Tabulated are calculated Poisson's ratio and mean nearest-neighbour distance (PBEsol, VASP) for 9 crystals that contain antimony. The mean atomic mass requires no calculation beyond the formula.

| crystal | structure | Poisson's ratio | mean nearest-neighbour distance (Å) | mean atomic mass (u) |
|---|---|---|---|---|
| Rb2Mg2SbP | P4mm | 0.2228 | 3.02 | 62.0 |
| Mg4AgAu3Sb4 | P-43m | 0.3538 | 2.78 | 106.9 |
| AlTlSb2 | P-4m2 | 0.3019 | 2.73 | 118.7 |
| GaTlSb2 | P-4m2 | 0.2985 | 2.72 | 129.4 |
| AlGa3Sb4 | R3m | 0.2555 | 2.65 | 90.4 |
| GaSb | wurtzite | 0.2519 | 2.64 | 95.7 |
| Al2In3SbP4 | Cm | 0.2848 | 2.46 | 64.4 |
| Al2InSbP2 | Imm2 | 0.2835 | 2.45 | 58.7 |
| TaSbO4 | Pmn2_1 | 0.2202 | 1.99 | 61.1 |

- The Poisson's ratio ranges from 0.2202 for TaSbO4 to 0.3538 for Mg4AgAu3Sb4.
- Crystals with a higher Poisson's ratio mostly have a higher mean atomic mass as well.
- One departure: Mg4AgAu3Sb4 exceeds GaTlSb2 in Poisson's ratio (0.3538 against 0.2985), while its mean atomic mass of 106.9 u is lower than the 129.4 u of GaTlSb2.

Calculations of this kind cannot confirm that every crystal here can be made. Some exist only on paper.